Calculated values, PET-MAD-S 1.6+D3(BJ) in UPET 0.3.1: distance to the site's neighbours and change in volume per atom for 14 point defects in crystals that contain molybdenum, one row per crystal.

| crystal | crystal structure | defect | mean distance to neighbours (Å) | change in volume (%) |
|---|---|---|---|---|
| MoSeS | P-3m1 | 25% Bi | 2.937 | 6.729 |
| WMoSe2S2 | R3m | Sb-doped, cell of 24 atoms | 2.744 | 3.211 |
| MoS2 | P6_3/mmc | Br-doped, cell of 24 atoms | 2.595 | 0.669 |
| Mo4Se5S3 | P3m1 | As-doped, cell of 36 atoms | 2.559 | 0.317 |
| Mo4Se7S | P3m1 | As-doped, cell of 36 atoms | 2.545 | -0.263 |
| Mo2TeSe3 | P3m1 | As-doped, −3% biaxial strain in the (0001) plane, cell of 24 atoms | 2.537 | -0.106 |
| WMoTeS3 | P3m1 | Se-doped, cell of 36 atoms | 2.532 | 0.651 |
| WMoP2Cl2 | P3m1 | Se-doped, cell of 24 atoms | 2.510 | 0.879 |
| Mo4Se3S5 | Pm | 20% Cl | 2.502 | -0.447 |
| WMoTe2Se2 | Imm2 | 25% P | 2.418 | -2.451 |
| WMoS4 | P-6m2 | 25% V | 2.358 | -0.601 |
| WMo3S8 | Pmm2 | 8.33% Cr | 2.326 | -0.248 |
| WMo3Se5S3 | P3m1 | 16.7% N | 2.076 | -2.740 |
| WMoO4 | P-6m2 | Cr-doped, +2% biaxial strain in the (0001) plane, cell of 24 atoms | 2.048 | -0.576 |

I get the smallest distance to the site's neighbours for Cr-doped WMoO4 (2.048 Å) and the largest distance to the site's neighbours for MoSeS with 25% Bi (2.937 Å). I see a tendency for the change in volume per atom to be larger where the distance to the site's neighbours is larger. One exception is As-doped Mo4Se5S3: its distance to the site's neighbours is larger than that of Se-doped WMoP2Cl2 (2.559 Å against 2.510 Å), yet its change in volume per atom is smaller (0.317 % against 0.879 %). The 8 crystals that contain tungsten have a mean distance to the site's neighbours of 2.377 Å, the others one of 2.612 Å.